Table of densities of states near the Fermi level for crystals of space group P6_3/mmc

This table holds calculated densities of states near the Fermi level for 9 crystals of space group P6_3/mmc. The calculations used HSE06 and were run in the unnamed code. The crystal structures used here had been relaxed beforehand with r2SCAN. The mean atomic mass in the table is not a result of the calculations. It follows from the formula of each crystal.

| crystal | mean atomic mass (u) | DOS within 0.2 eV of the Fermi level (states/eV per atom) |
|---|---|---|
| MgSc2N | 32.06 | 0.761 |
| YGaPt2 | 137.20 | 0.456 |
| Ti2InN | 56.14 | 0.399 |
| Ti2AlN | 34.18 | 0.364 |
| Cu2Sn3 | 96.64 | 0.333 |
| Ni3Sn | 73.70 | 0.325 |
| Ti2GaN | 44.87 | 0.322 |
| Au | 196.97 | 0.245 |
| RuB2 | 40.90 | 0.227 |

Knowing the mean atomic mass of a crystal in this set says little about its density of states near the Fermi level. Along Ti2AlN 0.364 states/eV per atom, Ti2GaN 0.322 states/eV per atom, Ti2InN 0.399 states/eV per atom, where one element moves down its group, the density of states near the Fermi level follows no steady trend. Crystals that contain nitrogen (4 of them) average 0.462 states/eV per atom in density of states near the Fermi level, while the others average 0.317 states/eV per atom. The highest density of states near the Fermi level in the table belongs to MgSc2N (0.761 states/eV per atom), the lowest to RuB2 (0.227 states/eV per atom).